Values of surface energy and mean nearest-neighbour distance across films that contain antimony

Below are calculated surface energy and mean nearest-neighbour distance for 10 films that contain antimony. The method throughout is MACE-MPA-0, and the code is MACE 0.3.16.

\begin{tabular}{lrrrr}
\hline
crystal & crystal structure & film & surface energy (J/m²) & mean nearest-neighbour distance (Å) \\
\hline
HgGeSb2(11-20) & R3m & 6.7 Å & 0.19 & 2.68 \\
AlGaInBiSb4(100) & I-4 & 12.8 Å & 0.35 & 2.72 \\
GaPd2Sb(100) & Pmn2\_1 & 7.4 Å & 0.87 & 2.57 \\
AlInSbP(11-20) & R3m & 4.2 Å & 0.30 & 2.46 \\
Na3Sb(0001) & P6\_3/mmc & 14.2 Å & 0.25 & 3.13 \\
GaBSb2(11-20) & P3m1 & 4.0 Å & 0.35 & 2.33 \\
ZnSb(001) & Pbca & 12.3 Å & 0.31 & 2.65 \\
Ga5Sb4As(100) & I-4 & 9.5 Å & 0.60 & 2.64 \\
SrCu2Sb2(100) & P4/nmm & 4.5 Å & 0.52 & 2.71 \\
GaIn2Sb3(100) & I-4m2 & 9.2 Å & 0.39 & 2.76 \\
\hline
\end{tabular}

Knowing the mean nearest-neighbour distance of a crystal here does not tell you much about its surface energy. No crystal in the table has a surface energy above that of GaPd2Sb(100) (0.87 J/m²) or below that of HgGeSb2(11-20) (0.19 J/m²).